Calculated data: maximum gap near the Fermi level, change in volume per atom and distance to the site's neighbours of 7 point defects in crystals that contain aluminium. Method: r2SCAN. Program: unnamed code.

| crystal | crystal structure | defect | max. gap near the Fermi level (eV) | change in volume (%) | mean distance to neighbours (Å) |
|---|---|---|---|---|---|
| AlN | rock salt | 3.7% C | 4.96 | 0.7 | 2.0265 |
| YAl4N5 | C2/m | Cd-doped, cell of 60 atoms | 2.35 | 1.4 | 2.2880 |
| AlAgS2 | P3m1 | 2.78% Te | 1.93 | 1.4 | 2.6202 |
| AlGaIn2P4 | Cm | Ge-doped, −2% biaxial strain in the (001) plane, cell of 32 atoms | 1.21 | 0.6 | 2.3757 |
| Al2GaAsP2 | I-4m2 | 10% Pb | 1.14 | 2.8 | 2.7144 |
| ScAlN2 | P-3m1 | Sn-doped, cell of 48 atoms | 0.84 | 0.2 | 2.1890 |
| GaAlSb2 | R3m | Pb-doped, cell of 28 atoms | 0.45 | 2.9 | 2.9403 |

Change in volume per atom and distance to the site's neighbours tend to rise together. Where the change in volume per atom is larger, the distance to the site's neighbours is mostly larger. Compare AlN with 3.7% C with Ge-doped AlGaIn2P4. AlN with 3.7% C has the larger change in volume per atom (0.7 % against 0.6 %), but its distance to the site's neighbours is smaller (2.0265 Å against 2.3757 Å). Mean change in volume per atom: 2.1 % for the 3 crystals that contain gallium, 0.9 % for the rest.